For 8 crystals of space group Immm we calculated the mean nearest-neighbour distance and density with PBE in Quantum ESPRESSO, and the results are gathered in the table below.

```json
[
  {"crystal": "Hf3CN2", "mean nearest-neighbour distance (Å)": 2.28, "density (g/cm³)": 13.2},
  {"crystal": "Ba2PdO3", "mean nearest-neighbour distance (Å)": 2.28, "density (g/cm³)": 6.6},
  {"crystal": "HfNb3O8", "mean nearest-neighbour distance (Å)": 2.05, "density (g/cm³)": 6.6},
  {"crystal": "Ti5CN4", "mean nearest-neighbour distance (Å)": 2.12, "density (g/cm³)": 5.3},
  {"crystal": "Zr3HfC3N", "mean nearest-neighbour distance (Å)": 2.33, "density (g/cm³)": 8.2},
  {"crystal": "Sn", "mean nearest-neighbour distance (Å)": 3.32, "density (g/cm³)": 7.1},
  {"crystal": "AlIn5As6", "mean nearest-neighbour distance (Å)": 2.87, "density (g/cm³)": 5.9},
  {"crystal": "Hf3V2N5", "mean nearest-neighbour distance (Å)": 2.19, "density (g/cm³)": 10.8}
]
```

Looking at the density, the values span from 5.3 g/cm³ for Ti5CN4 to 13.2 g/cm³ for Hf3CN2. We could not find any clear connection between the mean nearest-neighbour distance and the density in these crystals. Averaged over the 4 crystals that contain hafnium, the density is 9.7 g/cm³, compared with 6.2 g/cm³ for the rest.

With PBE, calculated volumes tend to come out slightly larger than measured ones, which makes the densities slightly too low.